A table of defect formation energy, maximum shift of a host atom and outward shift of the neighbours for point defects in crystals that contain indium

In the following table, 11 point defects in crystals that contain indium are compared by their defect formation energy, maximum shift of a host atom and outward shift of the neighbours, each value calculated with PBE in VASP.

| crystal | crystal structure | defect | defect formation energy (eV) | max. shift of a host atom (Å) | mean outward shift of neighbours (Å) |
|---|---|---|---|---|---|
| Al3InN4 | Pm-3m | Al vacancy, cell of 31 atoms | 4.83 | 0.210 | 0.19 |
| MgGaInO4 | R3m | Mg vacancy, cell of 27 atoms | 8.81 | 0.182 | 0.16 |
| GaInN2 | P-4m2 | In vacancy, cell of 31 atoms | 5.44 | 0.154 | 0.14 |
| Sc4AlIn2N7 | R3m | In vacancy (site 2 of 2), cell of 41 atoms | 3.93 | 0.175 | 0.13 |
| ScZnInO4 | Imma | Zn-on-Sc antisite, cell of 28 atoms | 6.86 | 0.037 | 0.01 |
| Ga2InN3 | P3m1 | N vacancy (site 2 of 6), cell of 35 atoms | 3.11 | 0.106 | 0.00 |
| InAu2SnSb2 | R3m | Au-on-Sn antisite, cell of 24 atoms | 0.13 | 0.147 | -0.05 |
| In | I4/mmm | In vacancy, cell of 26 atoms | 0.40 | 0.151 | -0.05 |
| AlIn3AsP3 | R3m | Al vacancy, cell of 31 atoms | 4.60 | 0.338 | -0.10 |
| In3SbAsP | Pm | P-on-In antisite (site 1 of 6), cell of 24 atoms | 1.57 | 0.151 | -0.11 |
| GaInAsN | R3m | N vacancy, −1% biaxial strain in the (0001) plane, cell of 27 atoms | 1.03 | 0.572 | -0.57 |

Among these crystals, the highest defect formation energy belongs to the Mg vacancy in MgGaInO4 (8.81 eV) and the lowest defect formation energy to the Au-on-Sn antisite in InAu2SnSb2 (0.13 eV). In most cases, a crystal with a larger outward shift of the neighbours also has a higher defect formation energy. The Au-on-Sn antisite in InAu2SnSb2 and the P-on-In antisite in In3SbAsP run against this tendency: the outward shift of the neighbours of the Au-on-Sn antisite in InAu2SnSb2 is larger (-0.05 Å against -0.11 Å), yet its defect formation energy is lower (0.13 eV against 1.57 eV). Another counterexample is provided by the Al vacancy in Al3InN4 and the Zn-on-Sc antisite in ScZnInO4. With 0.19 Å, the Al vacancy in Al3InN4 has a larger outward shift of the neighbours than the Zn-on-Sc antisite in ScZnInO4, which has 0.01 Å, but the defect formation energy of the Al vacancy in Al3InN4, 4.83 eV, is lower than that of the Zn-on-Sc antisite in ScZnInO4, 6.86 eV.

The defects are neutral, and their energies are for atoms exchanged with the pure elements.